## Mean nearest-neighbour distance, density and formation energy for crystals that contain gold

For a first look at crystals that contain gold, the table shows the mean nearest-neighbour distance, density and formation energy of 15 of them, as calculated with MACE-MPA-0 in MACE 0.3.16. You do not need a calculation for the mean atomic mass: it comes straight from the formula.

```
crystal,mean nearest-neighbour distance (Å),density (g/cm³),mean atomic mass (u),formation energy (eV/atom)
Ca2ScAuO4 (P4/mmm),2.222,5.675,48.3,-2.265
AuSn2AsO6 (Pmm2),2.050,7.330,60.5,-1.099
Rb2KAuO (P4/mmm),2.929,4.314,84.6,-0.756
NdAu2Si2 (I4/mmm),2.630,10.146,118.9,-0.620
GdAl7Au3 (R-3c),2.656,7.745,85.2,-0.519
K4AgAuBi2 (C2/m),3.227,5.012,109.9,-0.392
BaAu4Sb2 (R-3m),2.862,10.785,167.0,-0.349
TaAu3Te2S2 (Cmm2),2.504,7.964,136.4,-0.296
Ga2AuPd (Heusler),2.775,11.176,110.7,-0.293
LaHfCoAu (Amm2),2.613,11.280,143.3,-0.288
ZnAu2SnSe4 (I-42m),2.558,6.880,111.7,-0.251
Hf3Ti3Al2Au (Amm2),2.768,9.154,103.3,-0.243
AuPdPtSn (F-43m),2.837,14.583,154.3,-0.225
NbAu3 (Fm-3m),2.858,15.801,171.0,-0.002
CuAg3Au8 (C222),2.723,13.375,163.6,0.120
```

The density runs from 4.314 g/cm³ for Rb2KAuO up to 15.801 g/cm³ for NbAu3. As a general tendency, the density is higher where the mean atomic mass is higher. The trend is not followed by K4AgAuBi2 and AuSn2AsO6. The mean atomic mass of K4AgAuBi2 is higher (109.9 u, against 60.5 u for AuSn2AsO6), while the density of K4AgAuBi2, at 5.012 g/cm³, is lower than the 7.330 g/cm³ of AuSn2AsO6. You might expect the crystal with heavier atoms to be denser. For K4AgAuBi2 and AuSn2AsO6 it goes the other way, because the atoms of K4AgAuBi2 take up more room (36.41 Å³ against 13.71 Å³). Density is simply mean atomic mass divided by volume per atom, so the volume wins here.